Table of work function, mean nearest-neighbour distance and band gap for films that contain arsenic

This entry gives work function, mean nearest-neighbour distance and band gap for 16 films that contain arsenic. The values come from PBE calculations in VASP 6.6.1.

| crystal | crystal structure | film | work function (eV) | mean nearest-neighbour distance (Å) | band gap (eV) |
|---|---|---|---|---|---|
| CoNiAs2(001) | Pnnm | 12.7 Å | 5.0 | 2.3536 | 0.000 |
| CoAs(010) | Pnma | 3.5 Å | 4.9 | 2.3273 | 0.000 |
| NiAs(11-20) | NiAs type | 7.3 Å | 4.9 | 2.3573 | 0.000 |
| RuOsAs4(110) | P2/m | 10.6 Å | 4.8 | 2.4261 | 0.000 |
| TaNbAsP(010) | Imm2 | 6.8 Å | 4.7 | 2.5209 | 0.000 |
| As2Te2S(010) | C2/m | 5.8 Å | 4.6 | 2.4563 | 0.000 |
| Ta5Si2As3(100) | – | 9 Å, Si at the surface | 4.6 | 2.5672 | 0.000 |
| NiAs2(311) | fluorite | 8.8 Å | 4.5 | 2.4337 | 0.000 |
| GaIn2As2N(100) | I-4m2 | 6.0 Å | 4.5 | 2.3476 | 0.000 |
| Fe2As(100) | P4/nmm | 3.7 Å | 4.5 | 2.3927 | 0.000 |
| NbSiAs(100) | P4/nmm | 7.0 Å | 4.4 | 2.5781 | 0.000 |
| AlIn2As3(001) | – | 8 Å, In at the surface | 4.2 | 2.6519 | 0.000 |
| In2SbAs(11-20) | R-3m | 6.2 Å | 4.1 | 2.8262 | 0.000 |
| BaPtAs(001) | P2_13 | 10.2 Å | 3.2 | 2.7130 | 0.000 |
| Cs2ZrAsP(100) | Immm | 10.3 Å | 2.8 | 2.9230 | 0.000 |
| K2CuAs(010) | Cmcm | 15.2 Å | 2.6 | 2.8065 | 0.000 |

Work function and mean nearest-neighbour distance tend to move in opposite directions. Where the work function is larger, the mean nearest-neighbour distance is mostly smaller. RuOsAs4(110) goes against this: its work function is larger than that of GaIn2As2N(100) (4.8 eV against 4.5 eV), yet its mean nearest-neighbour distance is larger (2.4261 Å against 2.3476 Å). A further case runs against the trend. TaNbAsP(010) has a larger work function than Fe2As(100) (4.7 eV and 4.5 eV). Even so, the mean nearest-neighbour distance of TaNbAsP(010) is larger than that of Fe2As(100) (2.5209 Å and 2.3927 Å). Cs2ZrAsP(100) has the largest mean nearest-neighbour distance in the table, 2.9230 Å. CoAs(010) has the smallest mean nearest-neighbour distance, 2.3273 Å.